The table below lists the maximum atomic spin moment and density of states near the Fermi level of 11 crystals that contain hafnium, as they were calculated with r2SCAN in the unnamed code. Relaxation of the crystal structures had been carried out earlier, with PBEsol.

```
crystal     structure  max. spin moment of an atom (μB)  DOS within 0.2 eV of the Fermi level (states/eV per atom)
SrHfFe2O6         R32                             3.580                                                       0.37
HfMnGe          P-62m                             3.092                                                       0.33
HfMnCo           Imma                             2.344                                                       0.88
HfTi2Cr2N5        R3m                             2.281                                                       0.24
HfTi3CrN5        I4mm                             2.259                                                       0.35
ZrHfCo4Ni4       Cmmm                             1.836                                                       0.95
Hf3CrN4          C2/m                             1.767                                                       0.38
Sr2HfRuO6        I4/m                             1.122                                                       0.27
HfCoNiSi2       I-4m2                             0.841                                                       0.40
Hf2TiSe6         Immm                             0.743                                                       0.36
SrHfTi2O6         R32                             0.545                                                       0.30
```

The values of the maximum atomic spin moment spanned the range between SrHfTi2O6, with 0.545 μB, and SrHfFe2O6, with 3.580 μB. No clear relation between the density of states near the Fermi level and the maximum atomic spin moment appeared in this table.